Sheets that contain gallium, calculated energy above the bulk and layer spacing

We ran PBE+D3(BJ) calculations in GPAW for 7 sheets that contain gallium and report their energy above the bulk and layer spacing in the following table.

```json
[
  {"crystal": "Ga5InTe5Se", "form": "2 layers", "energy above the bulk (J/m²)": 0.34, "layer spacing (Å)": 7.392},
  {"crystal": "GaS", "form": "2 layers", "energy above the bulk (J/m²)": 0.29, "layer spacing (Å)": 7.710},
  {"crystal": "Ga2SeS", "form": "3 layers", "energy above the bulk (J/m²)": 0.31, "layer spacing (Å)": 7.822},
  {"crystal": "GaInS2", "form": "3 layers", "energy above the bulk (J/m²)": 0.29, "layer spacing (Å)": 7.934},
  {"crystal": "GaInSe2", "form": "2 layers", "energy above the bulk (J/m²)": 0.31, "layer spacing (Å)": 8.159},
  {"crystal": "Ga2In4TeSe5", "form": "2 layers", "energy above the bulk (J/m²)": 0.32, "layer spacing (Å)": 8.283},
  {"crystal": "GaIn2S4", "form": "2 layers", "energy above the bulk (J/m²)": 0.31, "layer spacing (Å)": 12.617}
]
```

For these crystals, knowing the layer spacing tells you little about the energy above the bulk. The largest layer spacing belongs to GaIn2S4, at 12.617 Å. The smallest belongs to Ga5InTe5Se, at 7.392 Å.